Computed bulk modulus and refractive index for crystals of space group I4/mmm

I've put the bulk modulus and refractive index of 7 crystals of space group I4/mmm into the table below. The figures come from PBEsol calculations run in VASP 6.6.1.

| crystal | bulk modulus (GPa) | long-wavelength refractive index |
|---|---|---|
| Na2MgF4 | 59 | 1.373 |
| Mg4ZnO5 | 166 | 1.887 |
| Ba2SnO4 | 110 | 2.095 |
| K2MgH2F2 | 34 | 1.588 |
| Zn2CdBr4F2 | 38 | 1.938 |
| K2SrNb2O7 | 103 | 2.141 |
| K2ZnH4 | 25 | 2.175 |

Of all the crystals here, Mg4ZnO5 has the highest bulk modulus (166 GPa) and K2ZnH4 the lowest (25 GPa). The refractive index does not follow the bulk modulus in any clear way in this set. The 3 crystals that contain oxygen have a mean bulk modulus of 126 GPa, compared with 39 GPa for the rest.